Volume per atom, c-axis Drude plasma energy and c-axis product of resistivity and mean free path for a set of crystals of space group I4mm that contain nitrogen

We calculated the volume per atom, c-axis Drude plasma energy and c-axis product of resistivity and mean free path for 11 crystals of space group I4mm that contain nitrogen and collected the results in the table below. The method was PBEsol, and the program was VASP 6.6.1. We did not calculate the mean atomic mass. It came straight from the formula of each crystal.

\begin{tabular}{lrrrr}
\hline
crystal & volume per atom (Å³) & c-axis Drude plasma energy (eV) & mean atomic mass (u) & c-axis product of resistivity and mean free path (×10⁻¹⁶ Ω m²) \\
\hline
Ti2NbCN2 & 9.937 & 4.239 & 38.11 & 16.66 \\
Hf2NbCN2 & 11.326 & 3.813 & 81.65 & 21.46 \\
Nb2VCN2 & 10.093 & 5.351 & 46.13 & 7.88 \\
Ti2NbC2N & 10.127 & 5.845 & 37.78 & 8.58 \\
Zr2NbCN2 & 11.642 & 4.014 & 52.56 & 19.81 \\
HfTaNbN3 & 10.799 & 5.396 & 82.39 & 13.72 \\
HfTi2C2N & 10.561 & 5.252 & 52.04 & 11.93 \\
ZrHfVN3 & 10.775 & 2.745 & 60.45 & 34.43 \\
ZrHfCrN3 & 10.842 & 3.576 & 60.62 & 22.92 \\
TiTaNbN3 & 10.140 & 8.262 & 60.62 & 6.21 \\
Hf2VCN2 & 10.816 & 3.080 & 74.66 & 21.27 \\
\hline
\end{tabular}

Next we compared the mean atomic mass with the volume per atom. Crystals with a higher mean atomic mass mostly had a larger volume per atom as well, though not in every case. The trend did not hold for every pair. HfTaNbN3 had the higher mean atomic mass (82.39 u against 52.56 u), yet its volume per atom (10.799 Å³) was smaller than that of Zr2NbCN2 (11.642 Å³).